### Crystals of space group Pnma that contain sulfur: calculated density, effective hole mass and band gap

The table below lists the density, effective hole mass and band gap of 13 crystals of space group Pnma that contain sulfur, as calculated with PBEsol in VASP.

| crystal | density (g/cm³) | hole mass (mₑ) | band gap (eV) |
|---|---|---|---|
| BaHfS3 | 5.748 | 0.335 | 1.103 |
| LaScS3 | 4.230 | 0.417 | 1.579 |
| LaLuS3 | 5.804 | 0.466 | 2.089 |
| Li2S | 1.813 | 0.712 | 3.751 |
| Na2S | 2.065 | 0.717 | 2.150 |
| SrSnS3 | 4.528 | 0.813 | 0.676 |
| Bi2SeS2 | 7.373 | 1.165 | 0.936 |
| LiAgS | 4.461 | 1.188 | 1.650 |
| AgSbS2 | 5.391 | 1.643 | 1.234 |
| Rb2S | 3.295 | 1.650 | 2.044 |
| K2S | 2.041 | 1.886 | 2.346 |
| CuSbS2 | 5.178 | 2.367 | 0.622 |
| CsCSN | 3.096 | 4.346 | 4.199 |

Among all entries, CsCSN shows the largest effective hole mass and BaHfS3 the smallest effective hole mass, with values of 4.346 mₑ and 0.335 mₑ respectively. Within this set of crystals, the density does not depend on the effective hole mass in any evident manner. The crystals Bi2SeS2 and LiAgS have nearly the same effective hole mass (1.165 mₑ and 1.188 mₑ) but clearly different values of density, 7.373 g/cm³ and 4.461 g/cm³ respectively.